The shear modulus, density and elastic constant C44 of 7 crystals of space group P4_2/mnm follow. They were calculated with VASP 6.6.1, using PBEsol.

```
crystal	shear modulus (GPa)	density (g/cm³)	C44 (GPa)
SiO2	211.3	4.228	241.54
VO2	119.1	4.762	134.42
TiO2	110.2	4.270	119.06
HfO2	106.6	9.444	106.13
ZrO2	94.7	5.356	94.14
ZnSe	18.7	5.070	21.35
CdO	13.5	6.260	14.00
```

The density is highest for HfO2, 9.444 g/cm³, and lowest for SiO2, 4.228 g/cm³. The elastic constant C44 and the density tend to move in opposite directions. A higher elastic constant C44 usually comes with a lower density. Not every pair fits. For HfO2 the elastic constant C44 is 106.13 GPa and the density is 9.444 g/cm³. For ZnSe they are 21.35 GPa and 5.070 g/cm³. The density of HfO2 is higher, although its elastic constant C44 is higher. Series: TiO2 4.270 g/cm³, ZrO2 5.356 g/cm³, HfO2 9.444 g/cm³. One element is replaced by the next one down its group. Each time the density grows.